### Calculated volume per atom and density for crystals that contain arsenic

This table collects 15 crystals that contain arsenic. Their volume per atom and density were calculated with CP2K at the LDA level. The mean atomic mass column needs no calculation of its own, since the formula fixes it.

```
crystal	mean atomic mass (u)	volume per atom (Å³)	density (g/cm³)
Al2GaAsN4 (P-42m)	32	11.6	4.6
CaZnAsBr (R3m)	65	31.7	3.4
CaMg2BiAs (P3m1)	75	25.5	4.9
GaInBAs3 (Imm2)	70	20.5	5.7
Ga2In3As5 (R3m)	86	25.5	5.6
In4SbAs3 (Amm2)	101	29.2	5.7
In3SbAsP (Imm2)	95	28.6	5.5
AlGa2SbAs2 (C2)	73	24.0	5.0
Sb2As2Te3Se3 (Cm)	101	26.7	6.3
AsP (P2_1)	53	19.2	4.6
In4As3P (Pmm2)	89	26.9	5.5
Ga2Sb2As3P (R3m)	80	25.8	5.1
Ga6Sb5As (Cm)	92	26.8	5.7
B6As (R-3m)	20	8.9	3.7
Ga2AsN (P3m1)	57	16.3	5.8
```

Crystals with a higher mean atomic mass tend to have a larger volume per atom as well, though not in every case. An example that goes the other way: the mean atomic mass of Ga2In3As5 (86 u) is higher than that of CaZnAsBr (65 u), and still Ga2In3As5 has a smaller volume per atom, 25.5 Å³ compared with 31.7 Å³. If you split the table, the 6 crystals that contain antimony come to a mean volume per atom of 26.9 Å³, compared with 20.7 Å³ for the rest. The largest volume per atom in this set belongs to CaZnAsBr (31.7 Å³). The smallest belongs to B6As (8.9 Å³).